Calculated density and volume per atom of crystals of space group I4/mmm

For 8 crystals of space group I4/mmm, the table gives density and volume per atom. The values come from PET-OMAD-S calculations run in UPET 0.3.1. The column of mean atomic mass is taken from the formulas alone.

```
crystal,density (g/cm³),mean atomic mass (u),volume per atom (Å³)
Sr2CaN2,3.749,48.7,21.55
CaCu2Ge2,6.147,62.5,16.88
HfCo2Si2,9.021,70.5,12.98
V2Se5,3.553,71.0,33.17
SrAg2As2,6.987,90.6,21.54
SrAu2Si2,9.220,107.5,19.37
V4W3,12.683,107.9,14.13
BaCaPd4Sb4,7.721,109.0,23.44
```

As a rule, the entries with a higher density are those with a smaller volume per atom. Compare BaCaPd4Sb4 with CaCu2Ge2. BaCaPd4Sb4 has the higher density, 7.721 g/cm³ against 6.147 g/cm³, and still its volume per atom of 23.44 Å³ is larger than the 16.88 Å³ of CaCu2Ge2. The higher density of BaCaPd4Sb4 comes entirely from its heavier atoms. Their mean mass is 109.0 u, compared with 62.5 u for CaCu2Ge2, and this outweighs the larger volume per atom of BaCaPd4Sb4. Of all entries, V2Se5 has the largest volume per atom (33.17 Å³) and HfCo2Si2 the smallest (12.98 Å³).